### Table of ionisation energy, surface energy, minimum direct gap and mean nearest-neighbour distance for films with (110) faces

Each of the 14 films with (110) faces in the table has its ionisation energy, surface energy, minimum direct gap and mean nearest-neighbour distance from a calculation with LDA, run in the unnamed code.

| crystal | crystal structure | film | ionisation energy (eV) | surface energy (J/m²) | minimum direct gap (eV) | mean nearest-neighbour distance (Å) |
|---|---|---|---|---|---|---|
| BN(110) | zinc blende | 11.5 Å | 6.92 | 3.48 | 2.852 | 1.516 |
| Li2SiO3(110) | Cmc2_1 | 4.6 Å | 6.77 | 1.80 | 4.272 | 1.655 |
| SiO2(110) | rutile | 8.9 Å | 7.98 | 1.73 | 3.647 | 1.720 |
| MgV2O6(110) | C2/m | 12.7 Å | 7.61 | 0.89 | 2.536 | 1.727 |
| TiO2(110) | C2/m | 10.6 Å | 7.61 | 0.86 | 2.857 | 1.811 |
| AlN(110) | zinc blende | 18.5 Å | 5.90 | 2.61 | 2.865 | 1.856 |
| SiS2(110) | I-42d | 13.3 Å | 6.83 | 0.82 | 2.328 | 2.089 |
| CaF2(110) | fluorite | 20.7 Å | 7.02 | 0.81 | 5.960 | 2.278 |
| AlAgTe2(110) | I-42d | 13.2 Å | 5.51 | 0.41 | 1.548 | 2.606 |
| GaSb(110) | zinc blende | 12.8 Å | 4.65 | 0.65 | 0.681 | 2.609 |
| In4Se3(110) | Pnnm | 9.3 Å | 4.84 | 0.48 | 0.268 | 2.698 |
| InSb(110) | zinc blende | 18.2 Å | 4.66 | 0.52 | 0.346 | 2.784 |
| PbTe(110) | rock salt | 9.0 Å | 4.88 | 0.40 | 0.851 | 3.011 |
| K3Sb(110) | Fm-3m | 8.7 Å | 3.08 | 0.36 | 0.290 | 3.383 |

The largest minimum direct gap belongs to CaF2(110) (5.960 eV), the smallest minimum direct gap to In4Se3(110) (0.268 eV). Crystals with a larger minimum direct gap mostly have a higher ionisation energy as well. Compare Li2SiO3(110) with MgV2O6(110): a larger minimum direct gap for Li2SiO3(110) (4.272 eV against 2.536 eV) comes with a lower ionisation energy (6.77 eV against 7.61 eV). For the minimum direct gap, the mean is 0.439 eV over the 3 crystals that contain antimony and 2.726 eV over all others.